A table of 6 films with (11-20) faces that contain carbon is given below, with the work function and density of states near the Fermi level of each. These quantities were computed with PBEsol, and GPAW 26.7.0 was used for the calculations.

| crystal | crystal structure | film | work function (eV) | DOS within 0.2 eV of the Fermi level (states/eV per atom) |
|---|---|---|---|---|
| Nb2C(11-20) | CdI2 type | 6.2 Å | 3.424 | 0.9 |
| Ti2CO(11-20) | R-3m | 6.0 Å | 3.491 | 0.6 |
| Zr3VW2C6(11-20) | – | 9 Å, V at the surface | 3.509 | 0.4 |
| ZrWC2(11-20) | – | 9 Å, W at the surface | 3.891 | 0.5 |
| Si3Ge4C(11-20) | P3m1 | 9.4 Å | 4.577 | 0.2 |
| Al2CS(11-20) | R3m | 3.4 Å | 4.705 | 0.5 |

The work function ranges from 3.424 eV for Nb2C(11-20) to 4.705 eV for Al2CS(11-20). It can be seen that work function and density of states near the Fermi level mostly run in opposite directions: the crystals with a larger work function usually have a lower density of states near the Fermi level. The trend does not hold everywhere. Compared with Zr3VW2C6(11-20), Al2CS(11-20) has a larger work function (4.705 eV against 3.509 eV), but its density of states near the Fermi level is higher (0.5 states/eV per atom against 0.4 states/eV per atom).